# Point defects in crystals that contain indium, calculated change in volume per atom and distance to the site's neighbours

This table contains 21 point defects in crystals that contain indium and their change in volume per atom and distance to the site's neighbours, each calculated with r2SCAN+rVV10 in the unnamed plane-wave code.

\begin{tabular}{lrrrr}
\hline
crystal & crystal structure & defect & change in volume (\%) & mean distance to neighbours (Å) \\
\hline
InSe & P-6m2 & Rh-doped, cell of 32 atoms & -4.5 & 2.608 \\
InSb & zinc blende & Ge-doped, cell of 32 atoms & -1.4 & 2.621 \\
InGe2SbTe5 & P3m1 & As-doped, cell of 36 atoms & -1.2 & 2.967 \\
Ga3InP4 & Amm2 & Mg-doped, cell of 32 atoms & -0.5 & 2.454 \\
GaInSbAs & Pmm2 & Zn-doped, cell of 32 atoms & -0.5 & 2.549 \\
Zr6In2Co & P-62m & 16.7\% Mg & -0.1 & 3.116 \\
Sc3Ga2InN6 & Cm & O-doped, cell of 24 atoms & 0.0 & 2.268 \\
GaIn3AsN3 & Cm & C-doped, +1\% biaxial strain in the (11-20) plane, cell of 32 atoms & 0.1 & 2.149 \\
AlInP2 & P-4m2 & Sn-doped, cell of 32 atoms & 0.1 & 2.558 \\
Al2Ga3InSb6 & P31m & Si-doped, cell of 36 atoms & 0.3 & 2.636 \\
Ga3InO6 & Cm & 8.33\% Si & 0.4 & 1.654 \\
Al3In & R-3m & Pb-doped, −1.5\% biaxial strain in the (111) plane, cell of 36 atoms & 0.5 & 3.012 \\
In2Ge2O7 & Fd-3m & Ga-doped, cell of 44 atoms & 0.7 & 1.956 \\
AlIn3N4 & P-43m & Ge-doped, cell of 32 atoms & 0.9 & 1.896 \\
Ga2In5As5P2 & R3m & Pb-doped, cell of 56 atoms & 0.9 & 2.685 \\
GaInSb2 & P3m1 & Pb-doped, cell of 36 atoms & 1.1 & 2.906 \\
In3AgP2Te2 & P-4m2 & Sb-doped, cell of 32 atoms & 1.3 & 2.834 \\
In2Si2O7 & Fd-3m & Pb-doped, cell of 44 atoms & 1.4 & 2.195 \\
Ga2InP3 & I-4m2 & Pb-doped, cell of 30 atoms & 1.5 & 2.670 \\
GaIn3Sb4 & I-42m & Pb-doped, cell of 32 atoms & 2.6 & 2.938 \\
InO & I4/mmm & 10\% Pb & 3.6 & 2.300 \\
\hline
\end{tabular}

The distance to the site's neighbours ranges from 1.654 Å for Ga3InO6 with 8.33% Si to 3.116 Å for Zr6In2Co with 16.7% Mg. The distance to the site's neighbours varies without clear dependence on the change in volume per atom in this table. The mean distance to the site's neighbours is 2.026 Å among the 4 crystals that contain oxygen and 2.639 Å among the others.